### The formation energy and density of states near the Fermi level of crystals of space group Fmmm

For 7 crystals of space group Fmmm, the formation energy and density of states near the Fermi level given below were calculated with PBE using VASP. The mean atomic mass is not a calculated result but follows directly from the chemical formula.

| crystal | formation energy (eV/atom) | mean atomic mass (u) | DOS within 0.2 eV of the Fermi level (states/eV per atom) |
|---|---|---|---|
| GeSn | 0.1474 | 95.67 | 0.4 |
| FeCo7 | 0.0159 | 58.55 | 1.1 |
| FePtB | −0.0517 | 87.25 | 0.6 |
| TaW2 | −0.0665 | 182.88 | 0.5 |
| Al2TeSe | −0.2922 | 65.13 | 0.1 |
| MnFeB | −0.3304 | 40.53 | 1.0 |
| TaReB | −0.3785 | 125.99 | 0.6 |

No consistent trend connects the formation energy with the density of states near the Fermi level in this table. Among the crystals listed, GeSn has the highest formation energy, at 0.1474 eV/atom, and TaReB the lowest formation energy, at −0.3785 eV/atom.